Crystals of three elements, calculated maximum zone-centre phonon frequency without LO shift, minimum optical phonon frequency and mean nearest-neighbour distance

For 11 crystals of three elements, maximum zone-centre phonon frequency without LO shift, minimum optical phonon frequency and mean nearest-neighbour distance were calculated with SevenNet-0 using SevenNet. The results are tabulated below.

| crystal | structure | max. phonon at Γ, no LO shift (cm⁻¹) | min. optical phonon at Γ (cm⁻¹) | mean nearest-neighbour distance (Å) |
|---|---|---|---|---|
| AlGa3S6 | Cm | 358.7 | 54.5 | 2.3253 |
| Ti2CoCu | P4/mmm | 223.8 | 103.6 | 2.5795 |
| HgPb2F6 | I4/mmm | 384.1 | -100.9 | 2.3466 |
| ZrHfO4 | Cmmm | 728.5 | 96.1 | 2.1030 |
| NbS2F | Amm2 | 570.5 | -161.5 | 2.1802 |
| Na4RuO4 | I4/m | 583.2 | 85.0 | 2.0926 |
| ScFeO3 | R-3 | 599.5 | 162.2 | 2.0229 |
| Cr2PCl | P-4m2 | 394.7 | 45.3 | 2.3434 |
| KTl2Bi | Heusler | 96.5 | 45.4 | 3.5372 |
| Co2NiPd | Pmmm | 258.3 | 96.7 | 2.4608 |
| PdIrGe | P4/nmm | 242.5 | 50.0 | 2.4315 |

- Crystals with a larger mean nearest-neighbour distance mostly have a lower maximum zone-centre phonon frequency without LO shift.
- The trend does not hold for HgPb2F6 and AlGa3S6. With 2.3466 Å against 2.3253 Å, the mean nearest-neighbour distance of HgPb2F6 is larger, while its maximum zone-centre phonon frequency without LO shift, 384.1 cm⁻¹ against 358.7 cm⁻¹, is higher.
- The mean nearest-neighbour distance ranges from 2.0229 Å for ScFeO3 to 3.5372 Å for KTl2Bi.

The phonon frequencies below include negative values for imaginary modes. These indicate that the structure is not stable in this form.